Table of mean nearest-neighbour distance, effective electron mass and maximum zone-centre phonon frequency without LO shift for crystals that contain germanium

Below you find the mean nearest-neighbour distance, effective electron mass and maximum zone-centre phonon frequency without LO shift of 13 crystals that contain germanium. None of these values were measured. They were calculated with LDA in GPAW 26.7.0.

```
crystal          structure  mean nearest-neighbour distance (Å)  electron mass (mₑ)  max. phonon at Γ, no LO shift (cm⁻¹)
Cs2Ge2Br3Cl3            Cm                                2.762                 0.1                                220.68
GePbTeSe               R3m                                2.883                 0.1                                155.96
SiGe                  R-3m                                2.378                 0.2                                474.22
SiGe              wurtzite                                2.382                 0.3                                412.01
GeO                 P4/nmm                                2.042                 0.3                                517.64
GeSiC2               P-4m2                                1.906                 0.3                                798.73
HfGeO4                Cmmm                                1.925                 0.4                                828.31
SiGeO4                Cmmm                                1.800                 0.4                                901.47
ZrGeO4                Cmmm                                1.927                 0.4                                806.67
HfGeO4               I-4m2                                1.916                 0.5                                765.12
ZrGeO4               I-4m2                                1.916                 0.6                                731.07
TiNiGe        half-Heusler                                2.398                 0.9                                297.48
TiPdGe        half-Heusler                                2.525                 1.1                                259.64
```

- The maximum zone-centre phonon frequency without LO shift is highest for SiGeO4. Its value is 901.47 cm⁻¹. The maximum zone-centre phonon frequency without LO shift is lowest for GePbTeSe. Its value is 155.96 cm⁻¹.
- A pattern appears when we sort by maximum zone-centre phonon frequency without LO shift. As the maximum zone-centre phonon frequency without LO shift becomes higher, the mean nearest-neighbour distance mostly becomes smaller. Some crystals may break the pattern.
- Take ZrGeO4 (Cmmm) and ZrGeO4 (I-4m2) as a counterexample. Their maximum zone-centre phonon frequency without LO shift values are 806.67 cm⁻¹ and 731.07 cm⁻¹. Their mean nearest-neighbour distance values are 1.927 Å and 1.916 Å. So ZrGeO4 (Cmmm) has the higher maximum zone-centre phonon frequency without LO shift, but its mean nearest-neighbour distance is larger.
- Now split the table into two groups. 6 crystals contain oxygen. Their mean maximum zone-centre phonon frequency without LO shift is 758.38 cm⁻¹. The remaining crystals have a mean maximum zone-centre phonon frequency without LO shift of 374.10 cm⁻¹.